For 14 films that contain phosphorus I calculated the work function and density of states near the Fermi level with WC, using GPAW. The results are in the table below. The crystal structures were relaxed with PBEsol before these calculations.

| crystal | crystal structure | film | work function (eV) | DOS within 0.2 eV of the Fermi level (states/eV per atom) |
|---|---|---|---|---|
| MnP(100) | Pnma | 5.1 Å | 4.92 | 0.738 |
| MoP(11-20) | WC type | 9.6 Å | 4.61 | 0.901 |
| TaP(11-20) | WC type | 11.5 Å | 4.26 | 0.423 |
| WP(11-20) | – | 10 Å, P at the surface | 4.78 | 0.719 |
| VP(10-10) | NiAs type | 10.7 Å | 4.79 | 0.877 |
| BaMn2P2(101) | – | 7 Å, P at the surface | 3.97 | 0.782 |
| CoP(100) | – | 8 Å, P at the surface | 4.90 | 0.647 |
| Ta2BP(11-20) | – | 8 Å, B at the surface | 4.48 | 0.558 |
| Ta10Ga2B3P5(11-20) | – | 8 Å, Ga at the surface | 4.85 | 0.627 |
| Ta10B3P5C2(11-20) | – | 8 Å, C at the surface | 4.27 | 0.535 |
| B3SbP2(110) | – | 10 Å, Sb at the surface | 4.05 | 0.188 |
| Hf2AsP(11-20) | P6_3/mmc | 9.2 Å | 3.99 | 0.463 |
| CeRh2P2(100) | P4/nmm | 6.2 Å | 4.00 | 1.329 |
| Co3BP2(100) | – | 8 Å, B at the surface | 4.93 | 0.630 |

- Work function ranges from 3.97 eV for BaMn2P2(101) up to 4.93 eV for Co3BP2(100).
- I see no clear relation between work function and density of states near the Fermi level in this table.
- The work function hardly separates Hf2AsP(11-20) (3.99 eV) from CeRh2P2(100) (4.00 eV). The density of states near the Fermi level does: 0.463 states/eV per atom against 1.329 states/eV per atom.